Using UPET at the PET-MAD-S 1.6 level, we obtained the elastic constant C13 and minimum optical phonon frequency of 8 crystals of space group I4/mmm, as listed below.

| crystal | C13 (GPa) | min. optical phonon at Γ (cm⁻¹) |
|---|---|---|
| LiHfGe | 28.96 | 88 |
| CaCu2 | 35.23 | 133 |
| Ta3Nb2 | 108.36 | 72 |
| Al3W2 | 117.39 | 119 |
| HfAgGe | 74.41 | 67 |
| Ba3Hf2Te7 | 27.64 | −33 |
| Li4AgI5 | 15.80 | 30 |
| Cs2AuF4 | 19.50 | 51 |

A higher minimum optical phonon frequency is, for most entries, accompanied by a higher elastic constant C13. Exceptions do occur. LiHfGe has a higher minimum optical phonon frequency than HfAgGe (88 cm⁻¹ against 67 cm⁻¹), yet its elastic constant C13 is lower (28.96 GPa against 74.41 GPa). At 117.39 GPa, the elastic constant C13 of Al3W2 is the highest in the table. That of Li4AgI5, 15.80 GPa, is the lowest.

Where a frequency in the table is negative, it represents an imaginary mode, and the structure cannot be regarded as stable in this form.